Results for crystals that contain cadmium: formation energy, Debye temperature and effective hole mass

The formation energy, Debye temperature and effective hole mass of 7 crystals that contain cadmium follow, all computed in the unnamed plane-wave code with LDA.

```json
[
  {"crystal": "ScInCdO4", "structure": "R3m", "formation energy (eV/atom)": -2.3401, "elastic Debye temperature (K)": 357.1, "hole mass (mₑ)": 2.019},
  {"crystal": "HfCd2SnO6", "structure": "C2/m", "formation energy (eV/atom)": -2.2297, "elastic Debye temperature (K)": 387.5, "hole mass (mₑ)": 1.894},
  {"crystal": "Mg5CdTe6", "structure": "C2", "formation energy (eV/atom)": -0.7377, "elastic Debye temperature (K)": 250.5, "hole mass (mₑ)": 0.472},
  {"crystal": "Zn5CdTe6", "structure": "C222", "formation energy (eV/atom)": -0.2620, "elastic Debye temperature (K)": 234.9, "hole mass (mₑ)": 0.231},
  {"crystal": "Mg2ZnCd2HgTe6", "structure": "C2", "formation energy (eV/atom)": -0.4823, "elastic Debye temperature (K)": 172.9, "hole mass (mₑ)": 0.195},
  {"crystal": "Zn2Cd4Te4SeS", "structure": "C2", "formation energy (eV/atom)": -0.4360, "elastic Debye temperature (K)": 193.5, "hole mass (mₑ)": 0.139},
  {"crystal": "ZnCd2Te2Se", "structure": "Imm2", "formation energy (eV/atom)": -0.4170, "elastic Debye temperature (K)": 189.8, "hole mass (mₑ)": 0.128}
]
```

At the top in Debye temperature stands HfCd2SnO6 with 387.5 K, at the bottom Mg2ZnCd2HgTe6 with 172.9 K. Crystals with a higher Debye temperature tend to have a larger effective hole mass as well. Exceptions exist, among them HfCd2SnO6 and ScInCdO4. The Debye temperature of HfCd2SnO6 is higher (387.5 K versus 357.1 K), while its effective hole mass is smaller (1.894 mₑ versus 2.019 mₑ). The mean Debye temperature is 197.8 K for the 4 crystals that contain zinc and 331.7 K for all others.

These calculations do not show whether all of these crystals can be made. Some exist only on paper.